**Computed values of formation energy, shear modulus and elastic constant C13 for crystals of space group R3m**

The table lists the formation energy, shear modulus and elastic constant C13 of 16 crystals of space group R3m, calculated with MACE-MPA-0 in MACE.

| crystal | formation energy (eV/atom) | shear modulus (GPa) | C13 (GPa) |
|---|---|---|---|
| Mg4HgSe2S3 | -1.1083 | 15.4 | 33.75 |
| ZrVSiN | -0.7747 | 37.0 | 112.74 |
| MoSiC2 | 0.1436 | 83.5 | 113.12 |
| Cu4PbP10 | -0.0992 | 26.4 | 59.59 |
| InAu2Sn2Pb | -0.1480 | 13.5 | 50.29 |
| SrNb3C6 | 0.0860 | 53.4 | 97.25 |
| TaMnB4 | -0.5142 | 187.3 | 148.88 |
| ScAlIn2N4 | -0.5877 | 103.1 | 89.99 |
| ZrNbSiC | -0.5982 | 61.3 | 110.11 |
| NiCu2Ag | 0.1484 | 44.8 | 75.13 |
| In5Sb3AsP | -0.1328 | 18.1 | 27.29 |
| TiNb2Co7Mo3 | -0.1348 | 76.9 | 128.14 |
| TiAlCN | -0.8293 | 112.9 | 84.20 |
| MgAl3GaCdO8 | -2.6286 | 71.5 | 98.82 |
| TaCuWMo3 | 0.2142 | 78.9 | 160.72 |
| HfTiTa2Si4 | -0.3045 | 69.7 | 99.15 |

The elastic constant C13 ranges from 27.29 GPa for In5Sb3AsP to 160.72 GPa for TaCuWMo3. A higher elastic constant C13 tends to accompany a higher shear modulus, though not in every case. Contrary to this tendency, the shear modulus of ZrVSiN (37.0 GPa) is lower than that of TiAlCN (112.9 GPa), even though the elastic constant C13 of ZrVSiN (112.74 GPa) is higher than that of TiAlCN (84.20 GPa). The mean elastic constant C13 is 136.25 GPa for the 3 crystals that contain tantalum and 83.11 GPa for the rest.